### Computed band gaps of crystals of space group P3m1 that contain sulfur

For 16 crystals of space group P3m1 that contain sulfur, PBE+D3(BJ) calculations in Quantum ESPRESSO yield the band gaps shown in the table. The mean atomic mass column reflects the formula of each crystal, not a computed value. The band gaps here come from PBE+D3(BJ), which usually gives values smaller than measured ones.

| crystal | band gap (eV) | mean atomic mass (u) |
|---|---|---|
| Sn4Te2Se5S | 0.00 | 96.4 |
| In8Te2Se3S3 | 0.18 | 94.2 |
| GaIn5Se5S | 0.25 | 89.2 |
| GaTlS2 | 0.24 | 84.6 |
| AlIn2Te2S2 | 0.00 | 82.3 |
| Sn3Se4S2 | 0.59 | 81.8 |
| Sn2TeS3 | 0.00 | 76.9 |
| AlGaIn2Se3S | 0.83 | 74.4 |
| Ga6In2Se5S3 | 0.62 | 71.2 |
| Sn2SeS3 | 0.61 | 68.8 |
| GeSn3SeS7 | 0.19 | 61.0 |
| GaCuSb2S5 | 0.00 | 59.7 |
| Ge2Sn2SeS7 | 0.00 | 57.2 |
| AlGa4In3S8 | 1.22 | 56.7 |
| Al8Te2Se5S | 0.64 | 56.1 |
| Li4Ga4Se7S | 0.00 | 55.7 |

In this set the mean atomic mass does not follow the band gap in any clear way. Crystals that contain aluminium, 4 in all, average 0.67 eV in band gap, against 0.22 eV for the remainder.